## Computed net spin moments per atom of crystals that contain oxygen

The table lists the net spin moments per atom of 14 crystals that contain oxygen, which we calculate with revTPSS in VASP. Before these calculations, we relax the crystal structures with PBE. Unlike the other columns, the mean atomic mass depends only on the formula.

| crystal | structure | mean atomic mass (u) | net moment per atom (μB) |
|---|---|---|---|
| YMnO3 | P6_3/mmc | 38.37 | 0.800 |
| LiErO2 | I4_1/amd | 51.55 | 0.750 |
| Sr2CoIrO6 | I4/m | 52.24 | 0.603 |
| SrCaCo2O4 | P4/mmm | 38.70 | 0.504 |
| CeClO | P4/nmm | 63.86 | 0.333 |
| VAsO4 | Cmcm | 31.64 | 0.333 |
| Cd2CoTeO6 | Fm-3m | 50.73 | 0.318 |
| TiTa2VO8 | Imm2 | 49.06 | 0.250 |
| LaRu2BiO6 | R3 | 64.60 | 0.204 |
| Ba2ZrRuO6 | C2/m | 56.29 | 0.203 |
| CaHfRu2O6 | R32 | 51.67 | 0.200 |
| TiVO4 | I-4m2 | 27.13 | 0.167 |
| InFeO3 | R-3 | 43.73 | 0.000 |
| CaMn2O4 | Fddd | 30.56 | 0.000 |

Across the table, the net spin moment per atom gives no clear guide to the mean atomic mass.